Below are 8 crystals of space group Fm-3m. For each one, GPAW calculations at the LDA level give the elastic constant C11, volume per atom, elastic constant C44 and Poisson's ratio shown.

```
crystal    C11 (GPa)  volume per atom (Å³)  C44 (GPa)  Poisson's ratio
K2TeCl6           34                25.742      12.14             0.31
Li3Cd             32                16.631      23.39             0.34
Li3Ag             34                15.326      23.46             0.38
Li6MgCl8          67                16.610      24.32             0.23
Li3Au             44                14.416      30.43             0.38
Li3Bi             46                17.631      47.01             0.20
Sr2ZrSnO6        345                13.230      82.64             0.27
NbAlPb2O6        317                11.615     112.44             0.28
```

The volume per atom ranges from 11.615 Å³ for NbAlPb2O6 up to 25.742 Å³ for K2TeCl6. You can see a tendency for the volume per atom to be smaller where the elastic constant C44 is higher. Li3Bi does not fit this tendency: its elastic constant C44 is higher than that of Li3Ag (47.01 GPa against 23.46 GPa), yet its volume per atom is larger, 17.631 Å³ against 15.326 Å³.